Calculated formation energy, minimum direct gap, density and mean nearest-neighbour distance of crystals of space group C2/m that contain tellurium

Calculated values of formation energy, minimum direct gap, density and mean nearest-neighbour distance are reported here for 13 crystals of space group C2/m that contain tellurium. All calculations used r2SCAN as implemented in VASP 6.6.1.

| crystal | formation energy (eV/atom) | minimum direct gap (eV) | density (g/cm³) | mean nearest-neighbour distance (Å) |
|---|---|---|---|---|
| Mg5Te3Se2 | -1.146 | 1.47 | 4.592 | 2.7831 |
| Pb4TeSeS2 | -0.617 | 0.81 | 7.798 | 3.0423 |
| Pb6Te3Se2S | -0.582 | 0.90 | 7.967 | 3.1084 |
| Pb4Te2SeS | -0.579 | 0.91 | 7.984 | 3.0840 |
| Pb3Te2Se | -0.558 | 0.92 | 8.013 | 3.1544 |
| Pb4Te3S | -0.531 | 1.02 | 7.910 | 3.1248 |
| SnPb3Te2Se2 | -0.512 | 0.58 | 7.611 | 3.1087 |
| SnPb3Te4 | -0.448 | 0.78 | 7.577 | 3.2228 |
| GeSnTe2 | -0.114 | 0.27 | 6.252 | 3.0125 |
| Ge5TeSe4 | -0.102 | 0.17 | 5.795 | 2.7550 |
| Ge8Te3Se2S3 | -0.067 | 0.28 | 5.340 | 2.6352 |
| Ge3SnTe4 | -0.057 | 0.22 | 6.272 | 2.9756 |
| Ge4Te3Se | -0.023 | 0.26 | 6.132 | 2.9044 |

Mean nearest-neighbour distance and density tend to move together here. Crystals with a larger mean nearest-neighbour distance mostly show a higher density. The tendency does not hold for SnPb3Te4 compared with Pb4Te2SeS. With mean nearest-neighbour distance values of 3.2228 Å and 3.0840 Å, their densities are 7.577 g/cm³ and 7.984 g/cm³, so the density of SnPb3Te4 is lower. The largest mean nearest-neighbour distance in the table belongs to SnPb3Te4 (3.2228 Å), the smallest to Ge8Te3Se2S3 (2.6352 Å).